# Calculated electron affinity, ionisation energy and band gap for films with (110) faces

This entry records electron affinity, ionisation energy and band gap for 6 films with (110) faces. None of the values are measured: each comes from a PBE calculation in GPAW 26.7.0. The crystal structures had been relaxed beforehand with PBEsol.

| crystal | crystal structure | film | electron affinity (eV) | ionisation energy (eV) | band gap (eV) |
|---|---|---|---|---|---|
| Hg2TeSe(110) | Pmc2_1 | 7.7 Å | 4.295 | 5.00 | 0.702 |
| SiTe2(110) | I-42d | 15.5 Å | 4.152 | 5.10 | 0.952 |
| InN(110) | zinc blende | 8.8 Å | 4.711 | 5.18 | 0.470 |
| Li2GeO3(110) | Cmc2_1 | 9.5 Å | 2.403 | 5.97 | 3.567 |
| Ta2O5(110) | Cmmm | 11.1 Å | 4.066 | 6.50 | 2.431 |
| BeO(110) | P4_2/mnm | 11.4 Å | 0.992 | 6.93 | 5.940 |

- The ionisation energy is highest for BeO(110) (6.93 eV) and lowest for Hg2TeSe(110) (5.00 eV).
- On the whole, crystals with a higher ionisation energy have a smaller electron affinity. The tendency is not without exceptions.
- Compare InN(110) and Hg2TeSe(110). Although InN(110) has the higher ionisation energy (5.18 eV, with 5.00 eV for Hg2TeSe(110)), its electron affinity is larger, at 4.711 eV against 4.295 eV.
- Taking only the 3 crystals that contain oxygen gives a mean ionisation energy of 6.47 eV. The rest of the table gives 5.09 eV.